# Crystals of three elements: band gap and effective hole mass

Table entries give the band gap and effective hole mass for 6 crystals of three elements. These values come from r2SCAN calculations carried out in VASP. Structural relaxation preceded these calculations and was done with PBE. The mean atomic mass is determined by the formula and does not depend on the calculations.

<table>
<tr><th>crystal</th><th>structure</th><th>band gap (eV)</th><th>mean atomic mass (u)</th><th>hole mass (mₑ)</th></tr>
<tr><td>Mg4ZnO5</td><td>I4/mmm</td><td>3.280</td><td>24.3</td><td>0.87</td></tr>
<tr><td>Y3Si6N11</td><td>P4bm</td><td>3.482</td><td>29.5</td><td>1.57</td></tr>
<tr><td>YGaO3</td><td>P3m1</td><td>1.596</td><td>41.3</td><td>1.48</td></tr>
<tr><td>ZnSnO2</td><td>P3m1</td><td>0.690</td><td>54.0</td><td>0.80</td></tr>
<tr><td>AlIn5N6</td><td>P31m</td><td>0.513</td><td>57.1</td><td>0.21</td></tr>
<tr><td>Ba3SrO4</td><td>Pm-3m</td><td>2.516</td><td>70.5</td><td>0.95</td></tr>
</table>

The band gap ranges from 0.513 eV for AlIn5N6 to 3.482 eV for Y3Si6N11. The table shows a tendency for the effective hole mass to grow as the band gap grows. The tendency does not hold for Mg4ZnO5 and YGaO3. Of the two, Mg4ZnO5 has the larger band gap, at 3.280 eV compared with 1.596 eV. Its effective hole mass, however, is smaller: 0.87 mₑ compared with 1.48 mₑ.